The table lists mean nearest-neighbour distance and band gap for 11 films with (11-20) faces that contain sulfur, all calculated with PBEsol in VASP.

```
crystal           crystal structure   film  mean nearest-neighbour distance (Å)  band gap (eV)
B2CS(11-20)                     R3m  8.7 Å                                1.641          0.540
MgHg2Te2S(11-20)               P3m1  8.9 Å                                2.595          1.055
KGdS2(11-20)                   R-3m  6.1 Å                                2.770          1.138
RbGdS2(11-20)                  R-3m  6.1 Å                                2.810          1.157
Cd4HgS5(11-20)                  R3m  6.2 Å                                2.476          1.522
LiScS2(11-20)                 P-6m2  8.7 Å                                2.454          1.542
MgCd3Se3S(11-20)                R3m  8.5 Å                                2.528          1.704
MgBeHgS3(11-20)                P3m1  7.7 Å                                2.239          1.965
Cd5Te4S(11-20)                  R3m  4.5 Å                                2.658          2.000
CdPbSeS(11-20)                  R3m  6.1 Å                                2.602          2.000
KInS2(11-20)                   R-3m  7.8 Å                                2.664          2.442
```

Of all entries, KInS2(11-20) shows the largest band gap (2.442 eV) and B2CS(11-20) the smallest (0.540 eV). No clear trend links the mean nearest-neighbour distance to the band gap here.